The values in the table are the Young's modulus, transverse speed of sound and formation energy of 9 crystals that contain silver, each calculated with LDA in SIESTA.

| crystal | Young's modulus (GPa) | transverse speed of sound (km/s) | formation energy (eV/atom) |
|---|---|---|---|
| LiAgGeN2 (P-4m2) | 146.15 | 3.0 | -0.104 |
| MgAgF3 (cubic perovskite) | 131.28 | 3.0 | -2.850 |
| CuAg2Sn (Pmm2) | 96.88 | 1.9 | 0.049 |
| SrAgO2 (P4/mmm) | 160.40 | 3.1 | -1.874 |
| AgAu3 (Cu3Au type) | 94.23 | 1.4 | -0.046 |
| CaAg2GeO4 (I-42m) | 30.08 | 1.4 | -1.604 |
| NaAl2AgSe4 (I-4) | 30.58 | 1.6 | -0.798 |
| CdAg2GeTe4 (I-42m) | 35.65 | 1.4 | -0.006 |
| AlCd2AgSe4 (I-42m) | 43.59 | 1.7 | -0.538 |

At one end of the range was SrAgO2, with a Young's modulus of 160.40 GPa. At the other was CaAg2GeO4, with 30.08 GPa. Where the Young's modulus was higher, the transverse speed of sound was usually higher too. A counterexample came from AgAu3 and NaAl2AgSe4: with 94.23 GPa the Young's modulus of AgAu3 was higher than the 30.58 GPa of NaAl2AgSe4, but its transverse speed of sound of 1.4 km/s was lower than 1.6 km/s.